## Crystals of space group I4/mmm: basal-plane product of resistivity and mean free path, density and c-axis Drude plasma energy

This table gives basal-plane product of resistivity and mean free path, density and c-axis Drude plasma energy for 8 crystals of space group I4/mmm, all values calculated with PBE in VASP.

```
crystal   basal-plane product of resistivity and mean free path (×10⁻¹⁶ Ω m²)  density (g/cm³)  c-axis Drude plasma energy (eV)
Al2Co2Cu                                                                9.437             6.37                            4.856
TlNi2Se2                                                                9.936             7.72                            2.747
CaPd2Si2                                                               10.846             5.80                            5.385
HfNi2Si2                                                               11.889             8.57                            6.423
LaPd2Si2                                                               15.598             7.33                            6.149
ScAu2                                                                  16.215            12.99                            4.243
LaRu2As2                                                               23.502             8.49                            5.402
ZrHf2C3                                                                32.957            10.54                            3.127
```

Crystals with a larger basal-plane product of resistivity and mean free path generally have a higher density. CaPd2Si2 departs from this: its basal-plane product of resistivity and mean free path is larger than that of Al2Co2Cu (10.846 ×10⁻¹⁶ Ω m² against 9.437 ×10⁻¹⁶ Ω m²), yet its density is lower (5.80 g/cm³ against 6.37 g/cm³).

Densities from PBE are usually slightly too low, because the volumes it gives are slightly larger than measured.